We report the density of states near the Fermi level and mean nearest-neighbour distance of 10 crystals that contain silver, calculated at the vdW-DF-cx level with SIESTA.

```
crystal           DOS within 0.2 eV of the Fermi level (states/eV per atom)  mean nearest-neighbour distance (Å)
AgInTe2 (R3m)                                                           0.2                                2.761
Ag6AuPd (P4/mmm)                                                        0.2                                2.850
CuAg (R-3m)                                                             0.3                                2.706
Cu3Ag3Sn2 (Pmm2)                                                        0.3                                2.773
Cu3Ag3Bi2 (Pmm2)                                                        0.4                                2.713
NiAgSn8 (C222)                                                          0.4                                2.746
CoAgSn8 (C222)                                                          0.5                                2.720
Ni3Ag3Sn2 (Amm2)                                                        0.6                                2.666
NiAgAsCl (R3m)                                                          0.7                                2.418
Co2AgIr (P4/mmm)                                                        1.3                                2.612
```

Crystals with a higher density of states near the Fermi level tend to have a smaller mean nearest-neighbour distance. This does not hold for NiAgSn8 and CuAg: NiAgSn8 has the higher density of states near the Fermi level (0.4 states/eV per atom against 0.3 states/eV per atom), but its mean nearest-neighbour distance is larger (2.746 Å against 2.706 Å).